## Calculated mean nearest-neighbour distance and formation energy for crystals of space group Amm2

We ran PBE+D3(BJ) calculations in Quantum ESPRESSO for 10 crystals of space group Amm2, and the table shows the resulting mean nearest-neighbour distance and formation energy. Keep in mind that the mean atomic mass comes from the chemical formula, not from the calculations.

\begin{tabular}{lrrr}
\hline
crystal & mean atomic mass (u) & mean nearest-neighbour distance (Å) & formation energy (eV/atom) \\
\hline
B6AsN5 & 17 & 1.491 & -0.6040 \\
B6PN5 & 14 & 1.483 & -0.7953 \\
LiAlTe2 & 72 & 2.710 & -0.4753 \\
MgCd2SnO4 & 54 & 2.060 & -1.3861 \\
B6SbN5 & 21 & 1.508 & -0.2872 \\
AlCuTe2 & 86 & 2.677 & -0.0501 \\
NaAlTe2 & 76 & 2.763 & -0.4332 \\
NaGa2AgBr8 & 76 & 2.442 & -1.0565 \\
AlAgTe2 & 98 & 2.771 & -0.0863 \\
GaAgSeS & 72 & 2.469 & -0.2823 \\
\hline
\end{tabular}

At the upper end of the mean nearest-neighbour distance range is AlAgTe2, with 2.771 Å. At the lower end is B6PN5, with 1.483 Å. There is a general trend in the table for the mean atomic mass to be higher where the mean nearest-neighbour distance is larger. One exception is LiAlTe2. Its mean nearest-neighbour distance is larger than that of NaGa2AgBr8 (2.710 Å against 2.442 Å), yet its mean atomic mass is lower (72 u against 76 u). The mean nearest-neighbour distance increases step by step through B6PN5 1.483 Å, B6AsN5 1.491 Å, B6SbN5 1.508 Å, a series in which only one element changes, down a single group.